Reading a table of crystals of four elements: refractive index and birefringence

The table below lists the refractive index and birefringence of 15 crystals of four elements, all calculated with PBEsol in VASP.

<table>
<tr><th>crystal</th><th>structure</th><th>long-wavelength refractive index</th><th>birefringence, extraordinary less ordinary index</th></tr>
<tr><td>YV2AlO8</td><td>I-4</td><td>2.4</td><td>-0.1436</td></tr>
<tr><td>LaY2AlO6</td><td>R3</td><td>2.1</td><td>-0.1234</td></tr>
<tr><td>MgCdGe2O6</td><td>R3</td><td>2.0</td><td>-0.0657</td></tr>
<tr><td>Sr2NbAlO6</td><td>Fm-3m</td><td>2.2</td><td>0.0000</td></tr>
<tr><td>KAlMo2O8</td><td>P-3m1</td><td>1.8</td><td>-0.0456</td></tr>
<tr><td>Cs2InAgF6</td><td>Fm-3m</td><td>1.7</td><td>0.0000</td></tr>
<tr><td>ScAlCu2O4</td><td>P-3m1</td><td>2.4</td><td>-0.2452</td></tr>
<tr><td>K2Al2Sb2O7</td><td>P-3m1</td><td>1.8</td><td>-0.1201</td></tr>
<tr><td>Na3CaLaSe4</td><td>P-43m</td><td>2.1</td><td>0.0000</td></tr>
<tr><td>NaRePb2O6</td><td>Fm-3m</td><td>2.7</td><td>0.0000</td></tr>
<tr><td>RbKCd2F6</td><td>Fm-3m</td><td>1.5</td><td>0.0000</td></tr>
<tr><td>LaPb2PO6</td><td>Fm-3m</td><td>2.6</td><td>0.0000</td></tr>
<tr><td>ZrHfGe2O8</td><td>P-4m2</td><td>2.1</td><td>0.0166</td></tr>
<tr><td>CsInMo2O8</td><td>P-3m1</td><td>1.7</td><td>-0.0616</td></tr>
<tr><td>Cd2SiGeO6</td><td>R3</td><td>2.1</td><td>0.0606</td></tr>
</table>

In this table there is no clear relation between the refractive index and the birefringence. The 6 crystals that contain aluminium have a mean birefringence of -0.1130, while the others average -0.0056.